The table lists 14 crystals of four elements with their density, mean nearest-neighbour distance, formation energy and effective electron mass, all calculated with PBEsol in VASP.

```
crystal,density (g/cm³),mean nearest-neighbour distance (Å),formation energy (eV/atom),electron mass (mₑ)
BaCaHf2O6 (I-42m),7.75,2.179,-3.4558,1.0
Tl6SiGeF14 (Cmmm),7.23,2.144,-2.2881,0.5
RbK3Na4Se4 (P-43m),2.60,3.144,-1.0003,0.3
NaLi3Nb4O12 (R3),4.61,1.938,-2.6477,1.3
Ca3ZrTi2O9 (P-3m1),4.07,2.052,-3.2203,0.6
Sc2Al3InN6 (Amm2),5.04,2.048,-1.2048,0.4
CaSn2PbO6 (P4/mmm),7.26,2.184,-1.8253,0.2
Mg5CdSe4S2 (Cm),3.37,2.494,-1.1632,0.2
GaB3P2N2 (P3m1),3.93,1.799,-0.3494,0.3
AlGa3AsP3 (R3m),4.03,2.366,-0.4131,0.3
BePb4SeS4 (Cm),6.91,2.500,-0.5192,0.3
ScAl2InO6 (R32),4.98,1.963,-2.8137,0.4
Sc3InSi4O14 (C2),3.80,1.718,-3.0400,0.6
TiHg4GeSe8 (C2),7.00,2.473,-0.3426,0.2
```

There is no clear connection here between the density and the formation energy. For Ca3ZrTi2O9 the density is 4.07 g/cm³ and the formation energy -3.2203 eV/atom. For AlGa3AsP3 the density is about the same, 4.03 g/cm³, but the formation energy is -0.4131 eV/atom. Of the crystals in the table, BaCaHf2O6 has the highest density, 7.75 g/cm³, and RbK3Na4Se4 the lowest, 2.60 g/cm³. The 3 crystals that contain calcium have a mean density of 6.36 g/cm³, the others one of 4.86 g/cm³.